The following table gives the volume per atom and density for 15 crystals of three elements. Every entry is the result of a PBEsol calculation performed with GPAW 26.7.0.

<table>
<tr><th>crystal</th><th>volume per atom (Å³)</th><th>density (g/cm³)</th></tr>
<tr><td>TaIrO4 (P2_1/c)</td><td>11.2</td><td>10.76</td></tr>
<tr><td>ZrSi4C5 (I-4)</td><td>11.4</td><td>3.85</td></tr>
<tr><td>MnFeGe (P6_3/mmc)</td><td>11.8</td><td>8.61</td></tr>
<tr><td>Al3Ni2Cu3 (C2/m)</td><td>12.3</td><td>6.58</td></tr>
<tr><td>HfWO5 (Pmma)</td><td>12.5</td><td>8.38</td></tr>
<tr><td>Al8Co3Ru5 (Pmmm)</td><td>12.6</td><td>7.40</td></tr>
<tr><td>HfSn3O6 (P4/mmm)</td><td>13.6</td><td>7.70</td></tr>
<tr><td>Ti3IrSi4 (Pm)</td><td>14.2</td><td>6.56</td></tr>
<tr><td>TiAl2Ag (I-4m2)</td><td>16.0</td><td>5.45</td></tr>
<tr><td>ZrTaGe2 (Pmm2)</td><td>17.6</td><td>9.82</td></tr>
<tr><td>Sc2AgRh (P4/mmm)</td><td>17.7</td><td>7.07</td></tr>
<tr><td>InAg2Au (P3m1)</td><td>18.1</td><td>12.07</td></tr>
<tr><td>Sc2ZnAl (Heusler)</td><td>18.5</td><td>4.10</td></tr>
<tr><td>LuAuSn (half-Heusler)</td><td>23.5</td><td>11.56</td></tr>
<tr><td>Cu2GeTe3 (Cc)</td><td>26.2</td><td>6.16</td></tr>
</table>

For these crystals, volume per atom and density seem to vary independently of one another. The density of a crystal is its mean atomic mass divided by its volume per atom. With the mass in u and the volume in Å³, multiplying the quotient by 1.6605 gives the density in g/cm³. Similar volumes per atom do not imply similar densities, as TaIrO4 and ZrSi4C5 show: 11.2 Å³ and 11.4 Å³ in volume per atom, but 10.76 g/cm³ and 3.85 g/cm³ in density.